## A table of maximum gap near the Fermi level and substitution energy for indium-doped crystals

For 8 indium-doped crystals, the maximum gap near the Fermi level and substitution energy given below were calculated with PBEsol in Quantum ESPRESSO 7.5.

| crystal | crystal structure | defect | max. gap near the Fermi level (eV) | substitution energy (eV) |
|---|---|---|---|---|
| Sc3Al2GaN6 | Cm | In-doped, cell of 24 atoms | 2.73 | 2.8 |
| AlN | P6_3/mmc | In-doped, cell of 32 atoms | 2.90 | 4.3 |
| Al5GaAs6 | P3m1 | In-doped, cell of 48 atoms | 1.10 | 0.3 |
| YZnGaO4 | R3m | In-doped, cell of 28 atoms | 2.08 | 0.9 |
| ZrHfGe2O8 | I-4m2 | In-doped, cell of 36 atoms | 3.67 | 4.2 |
| SnPb4Se5 | R-3m | In-doped, cell of 30 atoms | 0.31 | 0.4 |
| Mg2Zn3HgS6 | P3m1 | In-doped, cell of 36 atoms | 0.77 | 1.3 |
| SiGeSnN4 | Cc | In-doped, cell of 28 atoms | 1.45 | 1.3 |

Crystals with a higher substitution energy tend to have a larger maximum gap near the Fermi level as well. The trend does not hold for In-doped Mg2Zn3HgS6 relative to In-doped YZnGaO4. The substitution energy is higher for In-doped Mg2Zn3HgS6 (1.3 eV) than for In-doped YZnGaO4 (0.9 eV), while the maximum gap near the Fermi level is smaller for In-doped Mg2Zn3HgS6 (0.77 eV) than for In-doped YZnGaO4 (2.08 eV). Averaged over the 3 crystals that contain nitrogen, the substitution energy is 2.8 eV, against 1.4 eV for the rest. The defects carry no charge, and their energies assume exchange of atoms with the pure elements.